Minimum direct gaps across crystals that contain gallium

We calculate the minimum direct gaps of 8 crystals that contain gallium with mBJ in VASP and collect the values in the table below. The structures come from a prior relaxation with PBE. The mean atomic mass is not a result of the calculations but follows from the formula.

| crystal | mean atomic mass (u) | minimum direct gap (eV) |
|---|---|---|
| NaGaO2 (Pna2_1) | 31.18 | 5.47 |
| ScAl4GaN6 (Cm) | 25.55 | 4.56 |
| Ga2O3 (P-3m1) | 37.49 | 4.56 |
| ScGaBN3 (P3m1) | 27.92 | 3.34 |
| ScGaN2 (C2/m) | 35.67 | 2.87 |
| Al2GaInN4 (I-42m) | 36.82 | 2.78 |
| NbGaSn2O6 (P4/mmm) | 49.60 | 1.28 |
| Ga2InAs2P (P3m1) | 72.51 | 0.76 |

NaGaO2 has the largest minimum direct gap in the table, 5.47 eV, and Ga2InAs2P the smallest, 0.76 eV. Crystals with a higher mean atomic mass mostly have a smaller minimum direct gap. Ga2O3 breaks the pattern relative to ScGaN2. Its mean atomic mass is higher (37.49 u against 35.67 u), and still its minimum direct gap is larger (4.56 eV against 2.87 eV).